This table gives the volume per atom and effective hole mass for 12 crystals of four elements. The values come from calculations with revTPSS, done in VASP. These calculations do not show whether all of these crystals can be made. Some exist only on paper.

| crystal | structure | volume per atom (Å³) | hole mass (mₑ) |
|---|---|---|---|
| Zr2SiGeO8 | Imm2 | 10.90 | 1.7 |
| Sr2NbSbO6 | I4/m | 14.52 | 0.3 |
| Al2Ga2InAs5 | Cm | 23.91 | 0.2 |
| BaSrZr2O6 | R3m | 14.66 | 1.2 |
| ZrTiPb2O6 | P4/mmm | 13.44 | 0.4 |
| Mg6SiTe2C | Fm-3m | 21.31 | 0.2 |
| CdPb4Te4Se | R3m | 31.65 | 0.3 |
| TiSi2SnO8 | Pmmm | 9.85 | 1.8 |
| Ga3InSbP3 | Cm | 23.57 | 0.1 |
| SrTi2PbO6 | P4/mmm | 12.23 | 0.5 |
| Sc3Ga3WO12 | R3 | 10.99 | 2.7 |
| BaZr2PbO6 | Amm2 | 14.81 | 0.8 |

At the top of the range in effective hole mass stands Sc3Ga3WO12, with 2.7 mₑ. At the bottom stands Ga3InSbP3, with 0.1 mₑ. The table shows an inverse link. A larger volume per atom mostly comes with a smaller effective hole mass. BaSrZr2O6 does not fit the pattern when set beside ZrTiPb2O6. Its volume per atom is larger (14.66 Å³ against 13.44 Å³). Its effective hole mass is larger (1.2 mₑ against 0.4 mₑ). The tendency also fails for CdPb4Te4Se and Mg6SiTe2C. Of the two, CdPb4Te4Se has the larger volume per atom, 31.65 Å³ against 21.31 Å³. Even so, its effective hole mass of 0.3 mₑ is larger than the value of 0.2 mₑ for Mg6SiTe2C.